This table holds calculated transverse speed of sound and elastic constant C44 for 14 crystals of space group R-3m that contain oxygen. The calculations used PET-OMat-S as implemented in UPET 0.3.1.

| crystal | transverse speed of sound (km/s) | C44 (GPa) |
|---|---|---|
| EuMnO2 | 2.4 | 46.48 |
| Mn2Ni3O5 | 3.8 | 78.88 |
| CuPdO2 | 2.3 | 30.08 |
| Al2CO | 6.0 | 101.96 |
| AlInAu2O4 | 2.1 | 22.97 |
| Sr3Mn2O8 | 2.7 | 28.75 |
| CuScO2 | 3.2 | 20.00 |
| PtGeO2 | 2.1 | 42.01 |
| Li2TaCo3O8 | 3.2 | 57.20 |
| NiO | 3.7 | 100.49 |
| Li3Fe3PtO8 | 2.9 | 23.63 |
| CuAg2O2 | 1.6 | 8.53 |
| AuAsO2 | 1.6 | 10.17 |
| AlFeAu2O4 | 2.8 | 41.55 |

CuAg2O2 sits at the bottom in elastic constant C44 with 8.53 GPa. Al2CO sits at the top with 101.96 GPa. Where the transverse speed of sound is higher, the elastic constant C44 is usually higher too.

Compare CuScO2 and PtGeO2: transverse speed of sound 3.2 km/s against 2.1 km/s, elastic constant C44 20.00 GPa against 42.01 GPa. Despite the higher transverse speed of sound, CuScO2 has the lower elastic constant C44. The same holds for Li3Fe3PtO8 against EuMnO2: transverse speed of sound 2.9 km/s against 2.4 km/s, hence higher for Li3Fe3PtO8, while the elastic constant C44 of Li3Fe3PtO8 (23.63 GPa) is lower than the 46.48 GPa of EuMnO2. The mean elastic constant C44 is 19.54 GPa among the 3 crystals that contain copper and 50.37 GPa among the others.